**Magnesium vacancies and their outward shift of the neighbours, maximum shift of a host atom and defect formation energy**

The outward shift of the neighbours, maximum shift of a host atom and defect formation energy in this table came from PBEsol calculations run in VASP 6.6.1, one for each of the 16 magnesium vacancies.

```
crystal	crystal structure	defect	mean outward shift of neighbours (Å)	max. shift of a host atom (Å)	defect formation energy (eV)
MgZnO2	Cm	Mg vacancy (site 1 of 2), cell of 35 atoms	0.29	0.6	8.1
Mg3Zn5O8	P3m1	Mg vacancy (site 2 of 3), cell of 47 atoms	0.29	0.6	8.5
Mg4ZnCdO6	Cm	Mg vacancy (site 1 of 4), cell of 35 atoms	0.28	0.6	8.5
Mg2ZnCdO4	Pm	Mg vacancy (site 2 of 2), cell of 31 atoms	0.19	0.4	8.6
Mg3CdF8	Pmmm	Mg vacancy (site 3 of 3), cell of 35 atoms	0.18	0.3	12.4
MgZn4O5	R-3m	Mg vacancy, cell of 39 atoms	0.14	0.1	7.0
MgCr2O4	spinel	Mg vacancy, cell of 27 atoms	0.13	0.1	4.5
MgCdSn2O6	R3	Mg vacancy, cell of 39 atoms	0.12	0.2	9.3
MgGa2O4	R3m	Mg vacancy (4-fold site), cell of 27 atoms	0.09	0.1	9.1
Mg6SO5	P2/m	Mg vacancy (site 2 of 4), cell of 23 atoms	0.05	0.5	5.8
Mg2ZnCdS4	R3m	Mg vacancy (site 2 of 2), cell of 31 atoms	-0.01	0.1	5.7
MgCdS2	P3m1	Mg vacancy, cell of 35 atoms	-0.01	0.1	6.0
MgSi2B2	Pnnm	Mg vacancy, cell of 29 atoms	-0.02	0.1	2.4
Mg6SnAs	Amm2	Mg vacancy (next to 2 As and 10 Mg), cell of 31 atoms	-0.19	1.3	0.2
Mg2SiGeO6	Cm	Mg vacancy (4-fold site), cell of 29 atoms	-0.21	0.7	5.8
MgSnSb2	R3m	Mg vacancy, cell of 27 atoms	-0.55	0.7	1.6
```

The 3 crystals that contain tin had a mean outward shift of the neighbours of −0.21 Å, compared with 0.11 Å for the others. Crystals whose defect formation energy was higher usually had an outward shift of the neighbours that was larger as well, with some exceptions. An exception we marked was the Mg vacancy in MgCdSn2O6. Its defect formation energy of 9.3 eV was higher than the 8.1 eV of the Mg vacancy in MgZnO2, but its outward shift of the neighbours of 0.12 Å came out smaller than the 0.29 Å of the Mg vacancy in MgZnO2. All defects were taken as neutral, with energies referred to atoms exchanged with the pure elements.